The table lists the band gap, mean nearest-neighbour distance and density of 14 crystals of space group Cm, calculated with PBEsol in GPAW.

```
crystal,band gap (eV),mean nearest-neighbour distance (Å),density (g/cm³)
Ge3Te2S,0.433,2.67,5.891
Zn4S3O,0.679,2.15,4.515
Mg3ZnS4,2.769,2.38,2.550
GaInBiAs,0.000,2.59,6.537
Ge2SbPO,0.000,2.10,4.788
Al3InN4,2.217,1.92,4.478
Al3InAs4,1.164,2.47,4.265
VW3Si6Ge2,0.000,2.59,9.307
InSbTe3,0.186,2.79,5.688
Al4W,0.000,2.61,6.099
Al5SbAs4,1.001,2.48,3.835
ZrTi3Si8,0.000,2.50,4.352
Al2GaInP4,1.389,2.38,3.476
Tl3AsSe2S,0.272,2.65,7.756
```

A similar density does not imply a similar band gap, as seen for Zn4S3O (4.515 g/cm³, 0.679 eV) and Al3InN4 (4.478 g/cm³, 2.217 eV). For most crystals in the table, a higher density is accompanied by a smaller band gap. An exception to this tendency is Ge3Te2S: its density is higher than that of ZrTi3Si8 (5.891 g/cm³ against 4.352 g/cm³), yet its band gap is larger (0.433 eV against 0.000 eV).